Comparing density of states near the Fermi level, mean nearest-neighbour distance and Poisson's ratio across crystals that contain lithium

The density of states near the Fermi level, mean nearest-neighbour distance and Poisson's ratio shown below were not measured but calculated, with LDA in VASP 6.6.1, for 11 crystals that contain lithium. The mean atomic mass is listed only for comparison, since it can be found from the formula without any calculation.

\begin{tabular}{lrrrr}
\hline
crystal & DOS within 0.2 eV of the Fermi level (states/eV per atom) & mean nearest-neighbour distance (Å) & mean atomic mass (u) & Poisson's ratio \\
\hline
Li2Y (cubic Laves) & 0.86 & 3.01 & 34.26 & 0.35 \\
Li3Mg (Fm-3m) & 0.53 & 2.91 & 11.28 & 0.35 \\
Li2MgTl (Heusler) & 0.30 & 2.84 & 60.64 & 0.24 \\
Li2AgSn (Heusler) & 0.27 & 2.73 & 60.12 & 0.32 \\
Li3Ag (Fm-3m) & 0.38 & 2.70 & 32.17 & 0.38 \\
Li3Zn (Fm-3m) & 0.44 & 2.68 & 21.55 & 0.34 \\
Li2AlAg (Heusler) & 0.29 & 2.63 & 37.18 & 0.30 \\
LiZn (Fd-3m) & 0.29 & 2.58 & 36.16 & 0.25 \\
LiGa2Rh (Heusler) & 0.37 & 2.57 & 62.32 & 0.35 \\
LiAlGe (half-Heusler) & 0.03 & 2.56 & 35.52 & 0.17 \\
LiFe3 (Cu3Au type) & 0.76 & 2.43 & 43.62 & 0.34 \\
\hline
\end{tabular}

There is a clear trend between the density of states near the Fermi level and the Poisson's ratio. On the whole, the crystals with a higher density of states near the Fermi level also show a higher Poisson's ratio. The comparison of Li2MgTl with Li2AgSn goes against the trend. Although Li2MgTl has the higher density of states near the Fermi level of the two, 0.30 states/eV per atom rather than 0.27 states/eV per atom, its Poisson's ratio is lower: 0.24 against 0.32. If we sort the table by Poisson's ratio, Li3Ag comes out on top with 0.38, and LiAlGe sits at the bottom with 0.17.